# Crystals of four elements, mean nearest-neighbour distance and formation energy

Calculated values, PET-OMAD-S in UPET: mean nearest-neighbour distance and formation energy for 10 crystals of four elements, one row per crystal. The mean atomic mass is not a result of the calculations. It follows from the formula.

| crystal | structure | mean atomic mass (u) | mean nearest-neighbour distance (Å) | formation energy (eV/atom) |
|---|---|---|---|---|
| Al2B2SbN3 | Amm2 | 29.9 | 1.66 | -0.24 |
| Sc2CuGeN4 | P-6m2 | 35.3 | 2.01 | -0.62 |
| Ti2WMoSi8 | C222 | 50.0 | 2.50 | -0.58 |
| BaSr3Br2N2 | Pm | 73.5 | 2.77 | -1.39 |
| Ge4TeSe2S | C2/m | 76.0 | 2.76 | -0.19 |
| CdCu2GeSe4 | I-42m | 78.5 | 2.42 | -0.32 |
| LiCu2AgTe2 | P-3m1 | 82.9 | 2.65 | -0.16 |
| Zn3CdCu4Ag4 | Pmm2 | 82.9 | 2.57 | 0.13 |
| GaGeSbSe4 | I-4m2 | 82.9 | 2.59 | -0.20 |
| HfGeSn2As4 | Cm | 98.5 | 2.50 | 0.05 |

As a rough rule, a higher mean atomic mass comes with a higher formation energy in these crystals. One exception is BaSr3Br2N2: its mean atomic mass is higher than that of Al2B2SbN3 (73.5 u against 29.9 u), yet its formation energy is lower (-1.39 eV/atom against -0.24 eV/atom). The 3 crystals that contain nitrogen have a mean formation energy of -0.75 eV/atom, the others one of -0.18 eV/atom. Of all rows, Zn3CdCu4Ag4 shows the highest formation energy, at 0.13 eV/atom. The lowest formation energy belongs to BaSr3Br2N2, at -1.39 eV/atom.